# Computed effective hole mass and mean nearest-neighbour distance of selected crystals of space group I-4

We computed the effective hole mass and mean nearest-neighbour distance of 12 crystals of space group I-4 with PBE in VASP. The values are listed below.

```
crystal     hole mass (mₑ)  mean nearest-neighbour distance (Å)
AlInAg2Te4           0.166                                2.724
Ga2CdTe4             0.217                                2.701
Li2ZnSnSe4           0.430                                2.518
Ga2CdSe4             0.314                                2.489
Si9Sn                0.209                                2.391
Mg2SiSnP4            0.381                                2.375
Ga2CdS4              0.521                                2.346
BeCdSi2P4            0.310                                2.275
Zr5SiN8              1.130                                1.938
Hf5SiN8              1.250                                1.930
AlAgSi2N4            1.051                                1.846
SiC5N8               1.750                                1.382
```

Looking down the table, one sees that the effective hole mass mostly runs opposite to the mean nearest-neighbour distance: crystals with a larger mean nearest-neighbour distance usually have a smaller effective hole mass. A comparison of Li2ZnSnSe4 with BeCdSi2P4 runs against this tendency: Li2ZnSnSe4 has a larger mean nearest-neighbour distance (2.518 Å against 2.275 Å), and yet its effective hole mass, 0.430 mₑ, is larger than the 0.310 mₑ of BeCdSi2P4. The effective hole mass is largest for SiC5N8 (1.750 mₑ) and smallest for AlInAg2Te4 (0.166 mₑ). The 4 crystals that contain nitrogen have a mean effective hole mass of 1.295 mₑ, compared with 0.319 mₑ for the remaining crystals. Consider Ga2CdS4 0.521 mₑ, Ga2CdSe4 0.314 mₑ, Ga2CdTe4 0.217 mₑ. Here one element is exchanged for the one below it in the same group, and each exchange lowers the effective hole mass.